Calculations with Hartree-Fock in VASP 6.6.1 gave the band gaps for 9 crystals of three elements, which are tabulated below. The calculations were carried out on structures relaxed with r2SCAN. Unlike the other columns, the mean atomic mass was derived from the formula rather than calculated.

```
crystal           band gap (eV)  mean atomic mass (u)
Hf3SnO8 (P2)              14.41                 65.18
BaTiO3 (R3m)              12.72                 46.64
Zn2CdS3 (Imm2)             9.42                 56.56
W3MoO12 (I4mm)             9.08                 52.47
Hf3SnS8 (P2)               6.77                 75.89
InCuTe2 (I-42d)            6.72                108.39
Ge3Te2Se (P-3m1)           4.10                 92.01
Sn3Te2Se (P-3m1)           3.89                115.05
Sn3TeSe2 (P2/m)            3.32                106.95
```

The calculations placed Hf3SnO8 at the top of the range in band gap, with 14.41 eV, and Sn3TeSe2 at the bottom, with 3.32 eV. A higher mean atomic mass was, as a rule, accompanied by a smaller band gap.

One deviation concerned Hf3SnO8 and W3MoO12. Although Hf3SnO8 had the higher mean atomic mass, with 65.18 u against 52.47 u, its band gap (14.41 eV) was larger than that of W3MoO12 (9.08 eV). The mean band gap was 12.07 eV among the 3 crystals that contain oxygen and 5.70 eV among the others.